## Energy above the bulk, effective electron mass and band gap for a set of sheets that contain sulfur

Using VASP and PBE+D3(BJ), we calculated the energy above the bulk, effective electron mass and band gap of 18 sheets that contain sulfur, and the table that follows lists them for each crystal.

```
crystal                form  energy above the bulk (J/m²)  electron mass (mₑ)  band gap (eV)
Pd3P2S8            2 layers                           0.4               2.369           1.57
MoS2               2 layers                           0.5               0.687           1.21
Hf2Sn2Se5S3        2 layers                           0.4               0.585           0.72
Hf4TiS10       single layer                           0.4               0.562           0.64
ZrHf2TiS8      single layer                           0.4               0.517           0.63
SI2O6              2 layers                           0.2               0.429           1.98
WMoS4          single layer                           0.5               0.427           1.79
Zr2PtSnS8      single layer                           0.4               0.427           0.96
Zr2Hf2Se3S5    single layer                           0.4               0.368           0.62
MgAl2S4            2 layers                           0.3               0.367           2.09
SiS2               2 layers                           0.3               0.272           1.62
SiPbCS             2 layers                           0.2               0.244           0.37
Cd2SbPS6           2 layers                           0.3               0.211           1.29
GaIn3Se3S          2 layers                           0.3               0.165           1.11
GaIn5Se5S          2 layers                           0.3               0.161           1.16
ScBiTe2S       single layer                           0.6               0.145           0.87
Bi2Sb2Te2Se3S  single layer                           0.4               0.107           1.01
Sb6Te8S            2 layers                           0.4               0.096           0.43
```

Knowing the effective electron mass of a crystal here tells you little about its energy above the bulk, since the two show no clear connection. The effective electron mass ranges from 0.096 mₑ for Sb6Te8S up to 2.369 mₑ for Pd3P2S8.